Results for films that contain sodium: electron affinity and minimum direct gap

For this table we calculated the electron affinity and minimum direct gap of 8 films that contain sodium, using WC as implemented in GPAW. The structures used here were relaxed beforehand with PBEsol.

\begin{tabular}{lrrrr}
\hline
crystal & crystal structure & film & electron affinity (eV) & minimum direct gap (eV) \\
\hline
NaCl(110) & rock salt & 7.9 Å & 1.95 & 4.35 \\
NaLiAl2O4(010) & C2/m & 7.1 Å & 2.11 & 3.18 \\
Na3PS3O(001) & – & 14 Å, O at the surface & 2.43 & 2.40 \\
Na3Bi(0001) & P6\_3/mmc & 4.8 Å & 2.50 & 0.24 \\
Na3PS4(001) & – & 14 Å, S at the surface & 3.35 & 2.37 \\
Na3PSeS3(001) & – & 14 Å, Se at the surface & 3.63 & 2.13 \\
Na3PTeS3(001) & – & 14 Å, Te at the surface & 3.99 & 1.64 \\
NaBiS2(11-20) & R-3m & 6.0 Å & 4.00 & 0.49 \\
\hline
\end{tabular}

The minimum direct gap spans from 0.24 eV for Na3Bi(0001) up to 4.35 eV for NaCl(110). On the whole, electron affinity and minimum direct gap move in opposite directions here: a larger electron affinity usually comes with a smaller minimum direct gap. The trend does not hold for Na3PSeS3(001) and Na3Bi(0001). Na3PSeS3(001) has a larger electron affinity than Na3Bi(0001) (3.63 eV and 2.50 eV). Its minimum direct gap of 2.13 eV is still larger than the 0.24 eV of Na3Bi(0001).